**A table of lattice parameter a, density and lattice parameter b for crystals of space group Fmm2 that contain arsenic**

Each row is one of 9 crystals of space group Fmm2 that contain arsenic, and the columns give its lattice parameter a, density and lattice parameter b as calculated with r2SCAN using VASP 6.6.1.

| crystal | a (Å) | density (g/cm³) | b (Å) |
|---|---|---|---|
| Rb2KAsCl3F3 | 8.88 | 2.953 | 10.995 |
| Ga3InSb2As2 | 8.49 | 5.482 | 8.517 |
| In2CdSnAs2P2 | 8.51 | 5.172 | 8.515 |
| AlIn3As2P2 | 8.32 | 4.739 | 8.351 |
| Ga6Cu2As3PTe4 | 8.19 | 5.532 | 8.190 |
| AlGaIn2As2P2 | 8.13 | 4.624 | 8.183 |
| Ga6Cu2AsP3Te4 | 8.10 | 5.315 | 8.099 |
| Al8SbAs4PN2 | 7.64 | 3.761 | 7.667 |
| Be6BiAsP2 | 7.33 | 4.396 | 7.551 |

There is a clear tendency in the table. Crystals whose lattice parameter b is larger usually have a lattice parameter a that is larger. One pair that goes against it is Ga3InSb2As2 (lattice parameter b 8.517 Å, lattice parameter an 8.49 Å) and In2CdSnAs2P2 (lattice parameter b 8.515 Å, lattice parameter an 8.51 Å). Ga3InSb2As2 has the larger lattice parameter b, yet its lattice parameter a is smaller.